Crystals of space group P1 that contain tellurium compared by mean nearest-neighbour distance and density

For 15 crystals of space group P1 that contain tellurium, the mean nearest-neighbour distance and density listed here come from calculations with PET-OMAD-S, carried out in UPET 0.3.1.

```
crystal,mean nearest-neighbour distance (Å),density (g/cm³)
Sc2GeTe2Se2,2.687,5.4
Ge2SnPbBi4Te10,2.951,7.3
Te4Se5,2.621,6.1
Pb4TeS3,2.976,7.9
Al2CdTe2Se2,2.500,4.9
Zn4Cd6Te3SeS6,2.455,5.3
LiZnPTe3Se,2.422,4.7
CdPb3Te2SeS,2.982,8.0
ZnCdHg10Te12,2.724,8.7
ZnHg5Te6,2.707,8.7
Mg4Te2SeS,2.570,3.4
GeSnBi2Te5,2.942,7.1
CdCu2SnTe4,2.607,6.1
Zn2Cd3Hg5Te10,2.742,6.9
CdHg5Te6,2.741,8.7
```

Close as Sc2GeTe2Se2 and ZnHg5Te6 are in mean nearest-neighbour distance (2.687 Å and 2.707 Å), they stand well apart in density: 5.4 g/cm³ for Sc2GeTe2Se2, 8.7 g/cm³ for ZnHg5Te6. As a rule, crystals with a larger mean nearest-neighbour distance here also have a higher density, though the pattern is not without exceptions.

The comparison between Ge2SnPbBi4Te10 and ZnCdHg10Te12 breaks the pattern. The mean nearest-neighbour distance is 2.951 Å for Ge2SnPbBi4Te10 and 2.724 Å for ZnCdHg10Te12, but the density of Ge2SnPbBi4Te10, 7.3 g/cm³, is lower than the 8.7 g/cm³ found for ZnCdHg10Te12. Also at odds with the trend are GeSnBi2Te5 and ZnHg5Te6. The mean nearest-neighbour distance of GeSnBi2Te5 is larger (2.942 Å against 2.707 Å for ZnHg5Te6), and yet ZnHg5Te6 shows a density of 8.7 g/cm³ while that of GeSnBi2Te5 is 7.1 g/cm³, so it is GeSnBi2Te5 whose density is lower. The 7 crystals in the table that contain selenium have a mean density of 5.4 g/cm³, compared with 7.7 g/cm³ for the rest.